This table reports calculated lattice parameter a and transverse speed of sound for 7 crystals with the cubic perovskite structure. All values come from PET-MAD-S 1.6+D3(BJ) calculations performed in UPET.

| crystal | a (Å) | transverse speed of sound (km/s) |
|---|---|---|
| CsSnBr3 | 5.788 | 1.5 |
| CsSnI3 | 6.171 | 1.4 |
| SrTiO3 | 3.893 | 4.8 |
| SrHfO3 | 4.105 | 3.8 |
| SrZrO3 | 4.132 | 4.2 |
| NaCdF3 | 4.329 | 2.4 |
| CsSnCl3 | 5.536 | 1.7 |

In the majority of cases, the crystals of larger lattice parameter a are those of lower transverse speed of sound. An exception is SrZrO3. Its lattice parameter a (4.132 Å) is larger than that of SrHfO3 (4.105 Å), yet its transverse speed of sound, 4.2 km/s, is higher than the 3.8 km/s of SrHfO3. The mean transverse speed of sound is 4.3 km/s for the 3 entries that contain oxygen and 1.8 km/s for all other entries.